**Calculated volume per atom, formation energy and maximum atomic spin moment of crystals of space group P-62m**

Calculated values of the volume per atom, formation energy and maximum atomic spin moment are reported here for 7 crystals of space group P-62m. All calculations used PBEsol as implemented in GPAW.

```json
[
  {"crystal": "CoAuAs", "volume per atom (Å³)": 14.95, "formation energy (eV/atom)": 0.364, "max. spin moment of an atom (μB)": 0.889},
  {"crystal": "NbMnSi", "volume per atom (Å³)": 13.44, "formation energy (eV/atom)": -0.621, "max. spin moment of an atom (μB)": 0.681},
  {"crystal": "HfFePb", "volume per atom (Å³)": 18.44, "formation energy (eV/atom)": 0.112, "max. spin moment of an atom (μB)": 1.631},
  {"crystal": "ZrHfAl2Fe2", "volume per atom (Å³)": 15.25, "formation energy (eV/atom)": -0.406, "max. spin moment of an atom (μB)": 0.616},
  {"crystal": "FeMoB", "volume per atom (Å³)": 10.17, "formation energy (eV/atom)": -0.436, "max. spin moment of an atom (μB)": 1.114},
  {"crystal": "Ti3Co3SiGe2", "volume per atom (Å³)": 13.05, "formation energy (eV/atom)": -0.744, "max. spin moment of an atom (μB)": 0.103},
  {"crystal": "Nb3Co3SiGe2", "volume per atom (Å³)": 13.59, "formation energy (eV/atom)": -0.556, "max. spin moment of an atom (μB)": 0.421}
]
```

Volume per atom and formation energy broadly go together in this set, with a larger volume per atom usually matched by a higher formation energy. The tendency does not hold for NbMnSi and FeMoB. Although NbMnSi has a larger volume per atom (13.44 Å³, against 10.17 Å³ for FeMoB), its formation energy of −0.621 eV/atom is lower than the −0.436 eV/atom of FeMoB. Of all entries, the volume per atom is largest for HfFePb, at 18.44 Å³, and smallest for FeMoB, at 10.17 Å³.